### Band gap, mean nearest-neighbour distance and electron affinity of films with (111) faces that contain chlorine

Here we look at 8 films with (111) faces that contain chlorine. For each one, the band gap, mean nearest-neighbour distance and electron affinity were computed with r2SCAN, using VASP 6.6.1, and the results are collected in the table.

```
crystal        crystal structure                              film  band gap (eV)  mean nearest-neighbour distance (Å)  electron affinity (eV)
BaCl2(111)              fluorite                             4.3 Å          5.893                                3.194                     1.5
CaCl2(111)              fluorite                            15.3 Å          5.580                                2.902                     2.1
Cs2TeCl6(111)              Fm-3m                            18.1 Å          2.957                                2.806                     3.2
Rb2TeCl6(111)              Fm-3m                            12.2 Å          2.870                                2.762                     3.4
Rb2SnCl6(111)              Fm-3m                             5.8 Å          3.466                                2.664                     3.8
Cs2SnCl6(111)              Fm-3m                            17.9 Å          3.308                                2.724                     3.8
Si3Cl(111)                     –  9 Å, H-capped, Cl at the surface          1.154                                2.206                     4.7
Rb2PdCl6(111)              Fm-3m                            11.4 Å          1.615                                2.580                     5.4
```

There is a tendency here, though not a strict law. A larger electron affinity generally goes with a smaller mean nearest-neighbour distance. Rb2PdCl6(111) and Si3Cl(111) run against this tendency. Rb2PdCl6(111) has the larger electron affinity of the two (5.4 eV and 4.7 eV), while its mean nearest-neighbour distance is larger (2.580 Å and 2.206 Å). Averaged over the 3 crystals that contain rubidium, the electron affinity is 4.2 eV, compared with 3.1 eV for the remaining crystals.